For each of 9 crystals that contain tin, the following table gives the bulk modulus, Young's modulus, density and minimum direct gap as calculated with PBEsol in the unnamed plane-wave code.

```
crystal            bulk modulus (GPa)  Young's modulus (GPa)  density (g/cm³)  minimum direct gap (eV)
SnSiO4 (F-43m)                  110.2                  62.65            2.608                     2.97
MgCdSn2P4 (I-4)                  62.6                  72.47            4.147                     0.85
Cd2Sn2AsP3 (C2)                  62.1                  74.21            5.083                     0.15
Si5Sn7 (C2)                      56.9                  85.74            4.801                     0.21
Si2Sn (Cm)                       69.9                 107.14            3.980                     0.46
ZnSnO3 (C2/m)                   129.4                 126.25            6.309                     0.86
Zn4SiSnO8 (F-43m)               175.6                 130.23            5.987                     1.38
Al4SiSnO10 (Amm2)               197.2                 247.53            4.241                     3.72
SiGe3Sn2N8 (Cm)                 214.5                 330.79            6.564                     1.13
```

In most cases, a higher bulk modulus goes together with a higher Young's modulus. One deviation concerns SnSiO4 and Si5Sn7, where the bulk modulus is higher for SnSiO4 (110.2 GPa, compared with 56.9 GPa for Si5Sn7) but the Young's modulus of SnSiO4 (62.65 GPa) is lower than that of Si5Sn7 (85.74 GPa). Of all entries, SnSiO4 has the lowest Young's modulus at 62.65 GPa, whereas SiGe3Sn2N8 reaches 330.79 GPa, the highest Young's modulus listed.

From calculations of this kind alone, it is not clear that all of these crystals can be made, and some exist only on paper.